The elastic constant C11 and estimated Vickers hardness of crystals of space group P3m1

The table lists 7 crystals of space group P3m1. For each one it gives the elastic constant C11 and estimated Vickers hardness. All values were calculated with SevenNet-l3i5 in SevenNet 0.13.0.

| crystal | C11 (GPa) | estimated Vickers hardness (GPa) |
|---|---|---|
| Si5GeSnC5 | 262.88 | 11.4 |
| AlB2SbP2 | 148.64 | 8.6 |
| Al3AsP2 | 142.58 | 5.7 |
| Ga3AsP2 | 123.19 | 5.4 |
| AlInAsP | 105.27 | 4.9 |
| Al3SbAs2 | 93.85 | 4.0 |
| GaInSb2 | 57.50 | 2.2 |

The elastic constant C11 ranges from 57.50 GPa for GaInSb2 up to 262.88 GPa for Si5GeSnC5. Ordered by elastic constant C11, the crystals line up exactly as they do when ordered by estimated Vickers hardness. On average, the elastic constant C11 is 100.00 GPa for the 3 crystals that contain antimony, and 158.48 GPa for the others.